Here we compare band gaps for 13 crystals that contain oxygen. The values come from calculations with RPBE, run in GPAW 26.7.0. Structure relaxation was done separately, with LDA. The formula fixes the mean atomic mass. It is not an output of the calculations.

| crystal | band gap (eV) | mean atomic mass (u) |
|---|---|---|
| Sr2TiNbO6 (P4/mmm) | 0.000 | 41.20 |
| Li2NbOsO6 (R3) | 0.000 | 39.30 |
| TaNb2PbO6 (Amm2) | 0.000 | 67.00 |
| LiV2O5 (Cmcm) | 0.000 | 23.60 |
| MnSnO4 (Cmmm) | 0.279 | 39.61 |
| MgSn2O4 (Imma) | 0.842 | 46.53 |
| ZrTiPb2O6 (P4mm) | 1.714 | 64.95 |
| TiO2 (P4_2/mnm) | 1.979 | 26.62 |
| Ba2ZrTiO6 (P4/mmm) | 1.980 | 50.97 |
| ScAl2BiO6 (I-42m) | 2.824 | 40.39 |
| Sr2ZnWO6 (P2_1/c) | 3.023 | 52.05 |
| SrCaZnWO6 (Pc) | 3.087 | 47.29 |
| SnSiO4 (C2) | 3.265 | 35.13 |

No clear link between band gap and mean atomic mass appears here. The 3 crystals that contain niobium have a mean band gap of 0.000 eV. The others average 1.899 eV. Measured band gaps are usually larger than those calculated with RPBE. A caution: some of these crystals exist only on paper. Calculations of this kind do not show which ones can be made.